Minimum direct gaps for a set of crystals of three elements

Listed below are 15 crystals of three elements together with their minimum direct gaps, as calculated in VASP at the r2SCAN0 level. Before these calculations, the structures were relaxed using r2SCAN, which is not the method used for the values here. Unlike the other columns, the mean atomic mass is fixed by the formula and was not computed.

```
crystal           minimum direct gap (eV)  mean atomic mass (u)
CdSnP2 (P-4m2)                        1.5                  73.3
GaIn4N5 (I-4)                         1.8                  59.9
Sc4Al3N7 (R3m)                        3.5                  25.6
Rb2SnCl6 (Fm-3m)                      4.9                  55.8
Al3GaO6 (R-3)                         8.2                  24.7
BaSbH (R3m)                           2.5                  86.7
AlGa2N3 (Imm2)                        4.8                  34.7
GaIn4As5 (I-4)                        1.4                  90.4
AlGa2P3 (I-4m2)                       3.4                  43.2
NiSnO3 (R-3)                          4.7                  45.1
Sc2InN3 (P-3m1)                       4.3                  41.1
Rb2TiCl6 (Fm-3m)                      4.5                  47.9
PtSnSe4 (Imma)                        1.9                 104.9
AlGa2Sb3 (I-4m2)                      1.8                  88.6
LaNbS4 (I4_1/a)                       3.1                  60.0
```

There is a tendency, rather than a strict rule, for a larger minimum direct gap to accompany a lower mean atomic mass. Compare Rb2SnCl6 with Sc4Al3N7. The minimum direct gap is 4.9 eV for Rb2SnCl6 and 3.5 eV for Sc4Al3N7, so Rb2SnCl6 has the larger minimum direct gap, but its mean atomic mass is higher: 55.8 u against 25.6 u.

Compare also PtSnSe4 with CdSnP2. Of the two, PtSnSe4 has the larger minimum direct gap, 1.9 eV as opposed to 1.5 eV, and yet the higher mean atomic mass, 104.9 u as opposed to 73.3 u. The minimum direct gap ranges from 1.4 eV for GaIn4As5 up to 8.2 eV for Al3GaO6.